**The maximum shift of a host atom and density of states near the Fermi level of point defects in crystals that contain zirconium**

This step of the workflow collects the maximum shift of a host atom and density of states near the Fermi level of 9 point defects in crystals that contain zirconium, each calculated with r2SCAN using the unnamed plane-wave code.

| crystal | crystal structure | defect | max. shift of a host atom (Å) | DOS within 0.4 eV of the Fermi level (states/eV per atom) |
|---|---|---|---|---|
| ZrHfN2 | Pm | Hf vacancy (site 3 of 3), cell of 23 atoms | 0.13 | 0.25 |
| ZrBe5 | P6/mmm | Be vacancy (8-fold site), cell of 53 atoms | 0.08 | 0.27 |
| ZrN | rock salt | Zr vacancy, cell of 31 atoms | 0.07 | 0.31 |
| ZrSi2 | Cmcm | Zr interstitial, cell of 31 atoms | 2.05 | 0.36 |
| ZrTiN2 | R-3m | Ti-on-Zr antisite, cell of 32 atoms | 0.06 | 0.38 |
| ZrTiNbN3 | Imm2 | Ti-on-Zr antisite, cell of 30 atoms | 0.09 | 0.40 |
| ZrTi2N3 | I4/mmm | Ti-on-Zr antisite, cell of 30 atoms | 0.06 | 0.41 |
| ZrNi3 | P6_3/mmc | Zr-on-Ni antisite, cell of 24 atoms | 0.18 | 0.50 |
| Zr6Co4Si5Ge | Cm | Si interstitial, cell of 49 atoms | 0.49 | 0.65 |

For these crystals, the maximum shift of a host atom does not follow the density of states near the Fermi level in any clear way. If only the 5 crystals that contain nitrogen are considered, the mean maximum shift of a host atom is 0.08 Å. The remaining crystals give a mean of 0.70 Å.